# Data on films with (10-10) faces: ionisation energy, electron affinity and band gap

This table gives ionisation energy, electron affinity and band gap for 6 films with (10-10) faces. They were computed in VASP at the PBEsol level. Before these calculations, all structures had been relaxed with PBE.

```
crystal        crystal structure              film  ionisation energy (eV)  electron affinity (eV)  band gap (eV)
BaLiBi(10-10)              P-62m            21.8 Å                   2.638                   2.222          0.416
SiC(10-10)              wurtzite  10.7 Å, H-capped                   4.917                   2.309          2.608
NaS(10-10)                 P-62m             4.4 Å                   3.536                   2.494          1.042
CuCl(10-10)             wurtzite             6.6 Å                   5.229                   4.080          1.149
HgSe(10-10)               P3_221             8.7 Å                   5.621                   4.552          1.070
ZnO(10-10)              wurtzite             8.5 Å                   5.889                   4.907          0.982
```

No clear connection between the ionisation energy and the band gap appears in these data.